**The maximum zone-centre phonon frequency without LO shift, minimum optical phonon frequency and volume per atom of crystals that contain arsenic compared**

Consider the 9 crystals that contain arsenic in the table below, whose maximum zone-centre phonon frequency without LO shift, minimum optical phonon frequency and volume per atom have been obtained from MACE-MPA-0 calculations run in MACE 0.3.16. The mean atomic mass in the table is not a result of the calculations but follows directly from the formula.

| crystal | mean atomic mass (u) | max. phonon at Γ, no LO shift (cm⁻¹) | min. optical phonon at Γ (cm⁻¹) | volume per atom (Å³) |
|---|---|---|---|---|
| MnCoSb2As2 (Pm) | 85 | 254 | 93.5 | 18.563 |
| InBAsN (P3m1) | 54 | 559 | 78.0 | 15.598 |
| RbLaMg4As4 (P2/m) | 62 | 261 | 60.2 | 26.134 |
| RbMg2AsSe (I-4m2) | 58 | 292 | 39.8 | 32.575 |
| In5SbAs4 (I-4m2) | 100 | 207 | 39.5 | 30.979 |
| Al2Ga4As5P (P3m1) | 62 | 346 | 38.5 | 23.160 |
| Ca3TaAs2C (P-6m2) | 66 | 417 | 35.1 | 22.747 |
| Ga4SbAs5 (Cm) | 78 | 250 | 17.3 | 24.946 |
| SiAs2O7 (P6_3/m) | 29 | 987 | -29.8 | 13.552 |

There is a general tendency for the volume per atom to be smaller in crystals whose maximum zone-centre phonon frequency without LO shift is higher, even if not every pair follows it. One exception is RbMg2AsSe compared with Ga4SbAs5. Its maximum zone-centre phonon frequency without LO shift of 292 cm⁻¹ exceeds the 250 cm⁻¹ of Ga4SbAs5, while its volume per atom of 32.575 Å³ is larger than the 24.946 Å³ of Ga4SbAs5. Of all the crystals in the table, RbMg2AsSe has the largest volume per atom, 32.575 Å³, and SiAs2O7 the smallest, 13.552 Å³. Before reading the table further, recall the convention used for phonon frequencies. A negative value stands for an imaginary frequency, so any crystal showing one cannot be stable in the structure that was computed.